Table of minimum direct gaps for crystals of space group Cmc2_1

The minimum direct gaps shown here were obtained from HSE06@PBE calculations in GPAW 26.7.0 for 11 crystals of space group Cmc2_1. The crystal structures used here had been relaxed beforehand with PBEsol. No calculation was needed for the mean atomic mass, as it was obtained from the formula of each crystal.

```
crystal   mean atomic mass (u)  minimum direct gap (eV)
Na2SiO3                     20                      6.0
Al3P2N                      26                      2.9
Na2GeO3                     28                      5.1
YAl2N3                      31                      3.8
K2S3                        35                      2.4
Ge3N2O3                     37                      2.7
RbKS3                       44                      2.5
Ga3P2N                      48                      2.7
Rb2S3                       53                      2.4
Cs2S3                       72                      2.4
Ba2CaAs2                    93                      1.6
```

Na2SiO3 came out with the largest minimum direct gap, 6.0 eV, and Ba2CaAs2 with the smallest minimum direct gap, 1.6 eV. When the crystals were compared, those with a larger minimum direct gap mostly had a lower mean atomic mass. This did not hold for Ga3P2N and K2S3. The minimum direct gap of Ga3P2N was larger, 2.7 eV against 2.4 eV, yet its mean atomic mass was higher, 48 u against 35 u.